**Calculated values: densities of states near the Fermi level of crystals of four elements**

In the following table, 9 crystals of four elements are compared by their densities of states near the Fermi level, as calculated with LDA in FLEUR MaX-R8.1. Before these calculations, all structures had been relaxed using PBE. The mean atomic mass is not a calculated result but follows directly from the chemical formula.

```
crystal             DOS within 0.2 eV of the Fermi level (states/eV per atom)  mean atomic mass (u)
CaTiPN (R3m)                                                              0.3                  33.2
MgZnCu2O4 (Pmmm)                                                          0.4                  35.1
HfTi3NbN5 (R3m)                                                           0.4                  48.5
Sr2PdIrO6 (I4/m)                                                          0.7                  57.0
NbRuPb2O6 (I4/m)                                                          0.5                  70.4
Nb2W2C3N (Fmm2)                                                           0.4                  75.4
Zr2Hf3C2N3 (R3m)                                                          0.2                  78.4
HfTaSiC (R3m)                                                             0.6                  99.9
Cu3AgAu2Sn2 (Amm2)                                                        0.3                 116.2
```

At 0.7 states/eV per atom, Sr2PdIrO6 has the highest density of states near the Fermi level in the table, and Zr2Hf3C2N3, at 0.2 states/eV per atom, has the lowest. For the crystals listed, the density of states near the Fermi level varies without any clear dependence on the mean atomic mass. Averaged over the 4 crystals that contain nitrogen, the density of states near the Fermi level is 0.3 states/eV per atom. The remaining crystals give a mean of 0.5 states/eV per atom.